Mean nearest-neighbour distance and elastic constant C12 of crystals of space group F-43m that contain rhodium

Here we have 10 crystals of space group F-43m that contain rhodium, and the table gives their mean nearest-neighbour distance and elastic constant C12 as we calculate them with MACE-MPA-0 in MACE 0.3.16.

```json
[
  {"crystal": "CdPtRhBi", "mean nearest-neighbour distance (Å)": 2.926, "C12 (GPa)": 115.70},
  {"crystal": "TaRhWMo", "mean nearest-neighbour distance (Å)": 2.745, "C12 (GPa)": 272.94},
  {"crystal": "TiAgRhRu", "mean nearest-neighbour distance (Å)": 2.707, "C12 (GPa)": 147.61},
  {"crystal": "TiNbRh4", "mean nearest-neighbour distance (Å)": 2.686, "C12 (GPa)": 177.01},
  {"crystal": "AlAgRhRu", "mean nearest-neighbour distance (Å)": 2.685, "C12 (GPa)": 137.16},
  {"crystal": "MnCoRhGe", "mean nearest-neighbour distance (Å)": 2.572, "C12 (GPa)": 188.95},
  {"crystal": "AlNiCuRh", "mean nearest-neighbour distance (Å)": 2.547, "C12 (GPa)": 164.00},
  {"crystal": "NiPdRh4S8", "mean nearest-neighbour distance (Å)": 2.302, "C12 (GPa)": 81.13},
  {"crystal": "CaZnRh4O8", "mean nearest-neighbour distance (Å)": 2.073, "C12 (GPa)": 138.17},
  {"crystal": "ZnCuRh4O8", "mean nearest-neighbour distance (Å)": 2.040, "C12 (GPa)": 140.23}
]
```

TaRhWMo has the highest elastic constant C12 in the table, 272.94 GPa, and NiPdRh4S8 has the lowest, 81.13 GPa. Sorting by elastic constant C12 doesn't sort the crystals by mean nearest-neighbour distance in any clear way. For AlAgRhRu we find an elastic constant C12 of 137.16 GPa and a mean nearest-neighbour distance of 2.685 Å. For CaZnRh4O8 the elastic constant C12 is about the same, 138.17 GPa, but the mean nearest-neighbour distance is clearly different, 2.073 Å.